# Values of change in volume per atom and distance to the site's neighbours for a set of gadolinium-doped crystals

We look at 12 gadolinium-doped crystals in this table. The columns hold the change in volume per atom and distance to the site's neighbours. Every value was calculated with the unnamed plane-wave code using PBEsol.

```
crystal   crystal structure                                                             defect  change in volume (%)  mean distance to neighbours (Å)
ZrO2               P4_2/nmc                                         Gd-doped, cell of 24 atoms                  2.04                             2.28
LaCO                   C2/m                                         Gd-doped, cell of 24 atoms                 -1.86                             2.32
Y2O3                   C2/m                                         Gd-doped, cell of 45 atoms                  0.29                             2.37
Ce2YO3                P-3m1                                         Gd-doped, cell of 24 atoms                  0.39                             2.39
CdS               rock salt                                         Gd-doped, cell of 32 atoms                  1.48                             2.74
Ru                      hcp                                         Gd-doped, cell of 36 atoms                  2.01                             2.76
BaLaAlS4             P2_1/m                                         Gd-doped, cell of 28 atoms                 -0.74                             2.81
Nb                      bcc                                         Gd-doped, cell of 32 atoms                  1.24                             2.92
PbSe              rock salt                                         Gd-doped, cell of 32 atoms                 -0.45                             2.93
InSb            zinc blende                                         Gd-doped, cell of 32 atoms                  1.41                             2.98
CdTe            zinc blende                                         Gd-doped, cell of 32 atoms                  2.25                             3.00
LaMnSi2                Cmcm  Gd-doped, −1% biaxial strain in the (010) plane, cell of 32 atoms                 -0.57                             3.14
```

For Gd-doped CdTe the change in volume per atom is 2.25 %. No crystal in the table goes above that. For Gd-doped LaCO it is -1.86 %, and none goes below. Now compare distance to the site's neighbours and change in volume per atom. In this table there is no clear relation between them. Compare two groups. Group one: the 3 crystals that contain lanthanum, with a mean change in volume per atom of -1.06 %. Group two: the rest, with 1.18 %.